Table of minimum direct gaps: crystals that contain tin

Logged here are 17 crystals that contain tin with their minimum direct gaps, computed at the RPBE level using Quantum ESPRESSO. The geometries used here come from an earlier relaxation with PBEsol. The mean atomic mass given in the table is simply taken from the formula of each crystal.

```
crystal                    mean atomic mass (u)  minimum direct gap (eV)
Si3SnO8 (P3)                               27.6                     3.65
Si2SnO6 (C2)                               30.1                     3.78
Si3SnC4 (Pmm2)                             31.4                     1.32
CaSnO3 (R-3)                               41.4                     3.59
Sn2CN4 (Aea2)                              43.6                     1.99
BaTi2SnO6 (Imm2)                           44.8                     1.96
BaSrZrSnO6 (P4/mmm)                        53.1                     2.43
Ba2TiSnO6 (P4/mmm)                         53.7                     2.15
LiSn2BiO6 (R3)                             54.9                     2.85
HfSn3O8 (P-4m2)                            55.2                     1.62
HfTiSn2O6 (I4mm)                           56.0                     2.26
SrLa2SnO6 (P2_1/c)                         58.0                     2.06
SrZrSnPbO6 (P4/mmm)                        60.1                     2.49
TiSnPb2O6 (R3m)                            67.7                     2.80
TiSnPb2O6 (Pmm2)                           67.7                     2.30
TiSnPb2O6 (P4mm)                           67.7                     2.37
SnPbO3 (cubic perovskite)                  74.8                     2.66
```

In this table there is no clear relation between minimum direct gap and mean atomic mass. For minimum direct gap, the extremes are Si2SnO6 at 3.78 eV and Si3SnC4 at 1.32 eV, the former being the largest and the latter the smallest in the set.